This table gives calculated band gap, volume per atom and density of 8 crystals of space group P-43m. The calculations were done with r2SCAN in the unnamed code. The mean atomic mass is not a calculated result. It follows from the chemical formula.

| crystal | band gap (eV) | volume per atom (Å³) | density (g/cm³) | mean atomic mass (u) |
|---|---|---|---|---|
| Ga3In5Au4 | 0.000 | 22.1 | 9.8 | 130.9 |
| Ta4GeC3 | 0.000 | 16.1 | 10.7 | 104.1 |
| In4As3P | 0.305 | 27.8 | 5.3 | 89.4 |
| Mg3CdTe4 | 2.406 | 34.1 | 4.2 | 87.0 |
| ScIn3N4 | 1.427 | 15.3 | 6.0 | 55.7 |
| Zn3CdO4 | 0.735 | 12.8 | 6.0 | 46.6 |
| GaAl3N4 | 4.004 | 10.7 | 4.0 | 25.8 |
| GeC7 | 2.645 | 7.1 | 4.6 | 19.6 |

The largest volume per atom belongs to Mg3CdTe4 with 34.1 Å³, the smallest volume per atom to GeC7 with 7.1 Å³. For most crystals, the larger the volume per atom, the higher the mean atomic mass. The trend does not always hold. Mg3CdTe4 has a larger volume per atom than Ga3In5Au4 (34.1 Å³ against 22.1 Å³), yet its mean atomic mass is lower: 87.0 u compared with 130.9 u.